# Table of mean nearest-neighbour distance, density, density of states near the Fermi level and Fermi velocity for crystals with the fcc structure

The table below lists mean nearest-neighbour distance, density, density of states near the Fermi level and Fermi velocity for 13 crystals with the fcc structure, all calculated with rSCAN in GPAW.

| crystal | mean nearest-neighbour distance (Å) | density (g/cm³) | DOS within 0.2 eV of the Fermi level (states/eV per atom) | mean Fermi velocity (×10⁵ m/s) |
|---|---|---|---|---|
| Ti | 2.90 | 4.620 | 1.6 | 3.51 |
| Ni | 2.46 | 9.257 | 1.3 | 3.51 |
| W | 2.84 | 18.864 | 1.3 | 4.65 |
| Rh | 2.70 | 12.333 | 1.3 | 6.21 |
| Sb | 3.38 | 7.418 | 0.7 | 14.04 |
| Co | 2.48 | 9.040 | 0.7 | 5.18 |
| Nb | 2.97 | 8.305 | 1.4 | 5.19 |
| Ag | 2.90 | 10.352 | 0.3 | 14.71 |
| Cu | 2.53 | 9.201 | 0.3 | 11.58 |
| Ta | 2.98 | 16.133 | 1.1 | 5.85 |
| Pt | 2.79 | 21.084 | 1.8 | 4.22 |
| In | 3.33 | 7.283 | 0.4 | 15.14 |
| Au | 2.93 | 18.436 | 0.3 | 14.33 |

The Fermi velocity and the density of states near the Fermi level mostly move in opposite directions in this table. Rh runs against this tendency: its Fermi velocity of 6.21 ×10⁵ m/s is higher than that of Co (5.18 ×10⁵ m/s), yet its density of states near the Fermi level, 1.3 states/eV per atom, is higher than the 0.7 states/eV per atom of Co.